For 9 crystals of space group Pm-3n, volumes per atom were computed with PBE, using GPAW, and are collected below. For reference, the mean atomic mass is read off the formula rather than calculated.

```
crystal,mean atomic mass (u),volume per atom (Å³)
TiMo3,83.93,16.001
V3Ga,55.64,13.807
Nb3Ir,117.73,17.134
Nb3Ga,87.11,17.323
Ta3Ga,153.14,17.543
Nb3Rh,95.41,17.169
Ta3Si,142.73,16.859
Ta3Au,184.95,18.024
Ta,180.95,18.726
```

Of all entries, Ta comes out with the largest volume per atom (18.726 Å³) and V3Ga with the smallest volume per atom (13.807 Å³). Sorting by mean atomic mass roughly sorts by volume per atom as well, with a higher mean atomic mass usually meaning a larger volume per atom.

Not every pair follows the tendency. The mean atomic mass of Ta3Si is higher than that of Nb3Ga (142.73 u versus 87.11 u), while its volume per atom of 16.859 Å³ is smaller than the 17.323 Å³ of Nb3Ga. The 4 crystals that contain tantalum have a mean volume per atom of 17.788 Å³, against 16.287 Å³ for the rest. Replacing one element by the next one down its group raises the volume per atom every time: V3Ga 13.807 Å³, Nb3Ga 17.323 Å³, Ta3Ga 17.543 Å³.

PBE usually gives volumes slightly larger than measured, and so densities slightly too low.